### A table of density, minimum direct gap and mean nearest-neighbour distance for crystals that contain titanium

Using PBEsol in GPAW, we obtained the density, minimum direct gap and mean nearest-neighbour distance of 13 crystals that contain titanium. The table shows them.

| crystal | density (g/cm³) | minimum direct gap (eV) | mean nearest-neighbour distance (Å) |
|---|---|---|---|
| CaTiSb2S6 (R3) | 3.8 | 0.7 | 2.5071 |
| TiPbO4 (Cmmm) | 7.3 | 0.8 | 1.9974 |
| TiPbSO2 (Pmm2) | 6.7 | 0.9 | 2.1145 |
| LaTiNO2 (Imma) | 6.4 | 1.0 | 2.0691 |
| TiPtSn (half-Heusler) | 10.3 | 1.5 | 2.6637 |
| TiSi3O8 (Immm) | 4.2 | 1.8 | 1.7943 |
| Sr3ZrTi2O9 (P4/mmm) | 5.2 | 2.0 | 2.1223 |
| Sr2HfTiO6 (Fm-3m) | 6.4 | 2.5 | 2.1363 |
| Zr2HfTiO8 (Cm) | 5.5 | 3.1 | 2.0037 |
| BaTiSi3O9 (P-6c2) | 3.6 | 3.3 | 1.7361 |
| TiSiO4 (P2) | 2.5 | 4.0 | 1.6831 |
| TiSiO4 (I-4) | 1.9 | 4.3 | 1.6618 |
| TiGeO4 (I-4) | 2.5 | 4.3 | 1.7674 |

The mean minimum direct gap is 3.4 eV among the 4 crystals that contain silicon and 1.9 eV among the remaining ones. Density and minimum direct gap mostly run in opposite directions. A higher density usually comes with a smaller minimum direct gap. Sr2HfTiO6 and CaTiSb2S6 go against this trend. The density of Sr2HfTiO6 is higher (6.4 g/cm³ against 3.8 g/cm³). Yet its minimum direct gap is larger: 2.5 eV against 0.7 eV.

Calculations of this kind cannot confirm that each crystal can be made. Some of them exist only on paper.